We calculate the lattice parameter b and Drude plasma energy of 12 crystals of space group Fmm2 with PBEsol, using VASP, and collect the values in the table below. These results do not establish that every crystal listed can be synthesised. Some are known only as calculated structures.

```
crystal,b (Å),Drude plasma energy (eV)
Ru,12.9526,7.78
ZrHfTa2Si2,9.0668,3.99
ZrTa2NbSi2,8.8787,3.98
HfTa3Si2,8.8435,3.88
Zr3WSi2,8.7905,3.69
Zr3MoSi2,8.7844,3.46
ZrTa2MoSi2,8.7482,2.83
Ta3WSi2,8.5552,3.97
Ta3MoSi2,8.5546,3.87
Ti3MoSi2,8.3751,3.43
V3WSi2,8.1445,3.58
V3MoSi2,8.1272,3.61
```

The highest Drude plasma energy belongs to Ru (7.78 eV), the lowest to ZrTa2MoSi2 (2.83 eV). Where the lattice parameter b is larger, the Drude plasma energy is mostly higher too. Counter to this tendency, the Drude plasma energy of ZrTa2MoSi2 (2.83 eV) is lower than that of V3MoSi2 (3.61 eV), even though the lattice parameter b of ZrTa2MoSi2 is larger (8.7482 Å vs 8.1272 Å). Another exception involves Zr3WSi2 and Ta3WSi2. The lattice parameter b of Zr3WSi2 is larger than that of Ta3WSi2, at 8.7905 Å versus 8.5552 Å, but its Drude plasma energy of 3.69 eV is lower than the 3.97 eV of Ta3WSi2.